The table below lists the net spin moments per atom of 10 crystals that contain tellurium, which I calculated with PBEsol in CP2K. Before these calculations, all structures had been relaxed with rev-vdW-DF2. I derived the mean atomic mass from each formula. It is not an output of the calculations.

```
crystal,structure,net moment per atom (μB),mean atomic mass (u)
ReTe2,CdI2 type,0.34,147.1
Re2W2Te7Se,P3m1,0.10,142.7
VSnBiTe4,R3m,0.30,127.0
V2W2Te7Se,P3m1,0.15,120.1
TiPtTe2Se2,P-3m1,0.00,109.3
VReTe2Se2,P-6m2,0.14,108.4
VWTe2Se2,P-6m2,0.16,108.0
VWTeSe3,P3m1,0.14,99.9
Cr2TeSe,P4mm,0.19,77.6
Cr2TeBr2O,Pmm2,1.09,67.9
```

I find the largest net spin moment per atom for Cr2TeBr2O, 1.09 μB, and the smallest net spin moment per atom for TiPtTe2Se2, 0.00 μB. I see no clear relation between net spin moment per atom and mean atomic mass in this table. Averaged over the 7 crystals that contain selenium, the net spin moment per atom is 0.13 μB, against 0.58 μB for the rest.